**Maximum gap near the Fermi level and maximum atomic spin moment across point defects in crystals that contain lithium**

For 7 point defects in crystals that contain lithium I calculated the maximum gap near the Fermi level and maximum atomic spin moment with PBE+D3, using SIESTA, and collected the results in the table below. Before these calculations, the structures had been relaxed with a different method, PBEsol.

```
crystal      crystal structure                                      defect  max. gap near the Fermi level (eV)  max. spin moment of an atom (μB)
LiCl                 rock salt                  Se-doped, cell of 54 atoms                               5.186                             0.653
Cs2LiInCl4                P4mm                  Se-doped, cell of 32 atoms                               2.664                             0.781
Li4PbSe2I2              P4/mmm         Pb-on-Se antisite, cell of 36 atoms                               0.458                             1.107
LiAl4Cu3O8                  C2                  Zn-doped, cell of 32 atoms                               1.260                             0.258
LiLa4AuO8                 Cmmm  La vacancy (site 2 of 2), cell of 27 atoms                               1.461                             0.469
Li3Al2GaO6                C2/m  Li vacancy (site 1 of 2), cell of 35 atoms                               5.102                             0.108
Li3Ag3BrCl5               P3m1  Ag vacancy (site 2 of 3), cell of 35 atoms                               1.976                             0.095
```

There is no clear trend linking maximum gap near the Fermi level and maximum atomic spin moment among the entries here.